The table we put together listed the band gap and ionisation energy of 8 films that contain sulfur, all calculated with LDA in SIESTA. All the crystal structures had been relaxed beforehand with PBE, and those were the structures the calculations used.

```
crystal            crystal structure                   film  band gap (eV)  ionisation energy (eV)
NaS(11-20)                  P6_3/mmc                 11.3 Å           1.07                     4.1
Zn4SeS3(010)                      Cm                  3.9 Å           3.05                     6.4
MgZn4S5(11-20)                   R3m                  5.8 Å           2.89                     6.2
Zn2SeS(11-20)                      –  8 Å, S at the surface           2.28                     6.3
CdHgS2(11-20)                   P3m1                  4.2 Å           2.09                     6.2
Y4CdAs4S(11-20)                  R3m                  9.0 Å           1.07                     4.5
SnS2(001)                      Fd-3m                  7.9 Å           0.79                     6.1
Zn3Cd2SeS4(11-20)                R3m                  4.0 Å           2.62                     6.4
```

Averaged over the 4 crystals that contain zinc, the ionisation energy came to 6.3 eV, and over the rest to 5.2 eV. There was a rough trend: a higher ionisation energy tended to come with a larger band gap. An exception we marked was Zn2SeS(11-20). Its ionisation energy of 6.3 eV was higher than the 6.2 eV of MgZn4S5(11-20), but its band gap of 2.28 eV came out smaller than the 2.89 eV of MgZn4S5(11-20).